The table below lists the defect formation energy and outward shift of the neighbours of 13 point defects in crystals that contain oxygen, all calculated with MACE-MPA-0 in MACE 0.3.16.

| crystal | crystal structure | defect | defect formation energy (eV) | mean outward shift of neighbours (Å) |
|---|---|---|---|---|
| Li2NbBiO6 | R3 | Bi vacancy, cell of 39 atoms | 4.981 | 0.443 |
| Be5SO4 | R3m | Be vacancy (site 4 of 5), cell of 39 atoms | 3.860 | 0.149 |
| InCuO2 | R-3m | In-on-Cu antisite, cell of 28 atoms | 0.003 | 0.116 |
| Na2SO4 | Cmcm | Na vacancy (6-fold site), cell of 27 atoms | 4.133 | 0.091 |
| Ba3Zr2O7 | I4/mmm | Zr vacancy, cell of 23 atoms | 15.633 | 0.088 |
| HfSn3O8 | P2/m | O vacancy (site 4 of 4), cell of 23 atoms | 4.430 | 0.053 |
| Ga3InO6 | Cm | O vacancy (site 5 of 6), cell of 29 atoms | 4.551 | 0.036 |
| Mg3ZnO4 | Pm | Zn-on-Mg antisite (site 2 of 3), cell of 32 atoms | 2.381 | 0.020 |
| Hf3TiO8 | I-42m | O vacancy (4-fold site), cell of 23 atoms | 5.114 | 0.015 |
| TiNbPb2O6 | P4/mmm | O vacancy (next to 2 Nb), cell of 29 atoms | 5.009 | 0.012 |
| Mg3CdO4 | Pm | O vacancy (site 3 of 4), cell of 31 atoms | 4.980 | -0.006 |
| MgZn3O4 | Pm-3m | Mg-on-Zn antisite, cell of 32 atoms | -2.779 | -0.024 |
| TiSnPb2O6 | Pmm2 | O vacancy (site 4 of 5), cell of 29 atoms | 3.150 | -0.103 |

In this set, the outward shift of the neighbours was largest for the Bi vacancy in Li2NbBiO6, with 0.443 Å, and smallest for the O vacancy in TiSnPb2O6, with -0.103 Å. The outward shift of the neighbours did not follow the defect formation energy in any clear way across these crystals. Defects carried no charge in these calculations. Their energies were referenced to the pure elements, which served as the source and sink of the exchanged atoms.